Results for crystals that contain tellurium: minimum direct gaps

This table collects the minimum direct gaps of 6 crystals that contain tellurium. The values come from LMBJ calculations carried out in VASP. All structures had been relaxed with r2SCAN before these calculations. The column of mean atomic mass derives from composition alone.

```
crystal             minimum direct gap (eV)  mean atomic mass (u)
Sn6Te5Se (C2/m)                       0.164                 119.1
In2GeTe (I-42d)                       0.417                 107.5
LiTaCu2Te4 (P-42m)                    1.559                 103.2
AlAgTe2 (I-42d)                       1.969                  97.5
ZnBeTe2 (Pmc2_1)                      2.673                  82.4
Mg6Te5Se (C2/m)                       1.202                  71.9
```

Crystals with a larger minimum direct gap tend to have a lower mean atomic mass. An exception is AlAgTe2. With a larger minimum direct gap than Mg6Te5Se (1.969 eV and 1.202 eV), it has the higher mean atomic mass (97.5 u and 71.9 u). No crystal in the table exceeds the minimum direct gap of ZnBeTe2, which is 2.673 eV. None falls below that of Sn6Te5Se, which is 0.164 eV.